Computed values for films that contain carbon: density of states near the Fermi level and net spin moment per atom

For 7 films that contain carbon, the density of states near the Fermi level and net spin moment per atom were calculated with r2SCAN, using the unnamed code, and are collected in the table below. The structures used here come from an earlier relaxation with PBEsol.

| crystal | crystal structure | film | DOS within 0.2 eV of the Fermi level (states/eV per atom) | net moment per atom (μB) |
|---|---|---|---|---|
| ThFe2SiC(100) | Cmcm | 7.7 Å | 0.634 | 0.4 |
| Cr2GaC(10-10) | P6_3/mmc | 7.4 Å | 0.587 | 0.9 |
| Ta2Nb3VC3(11-20) | – | 9 Å, V at the surface | 0.430 | 0.2 |
| YMn2GeC(100) | Cmcm | 7.4 Å | 0.495 | 0.9 |
| Ta4V2C3(10-10) | – | 8 Å, V at the surface | 0.496 | 0.4 |
| Ti2Ta4C3(10-10) | – | 8 Å, Ti at the surface | 0.482 | 0.3 |
| Ti3CrCN3(010) | Cm | 4.5 Å | 0.434 | 0.2 |

There is a general trend in the table. When the net spin moment per atom is larger, the density of states near the Fermi level is in most cases higher as well. The trend does not hold for YMn2GeC(100) and ThFe2SiC(100). Although YMn2GeC(100) has the larger net spin moment per atom, 0.9 μB compared with 0.4 μB, its density of states near the Fermi level of 0.495 states/eV per atom is lower than that of ThFe2SiC(100), 0.634 states/eV per atom.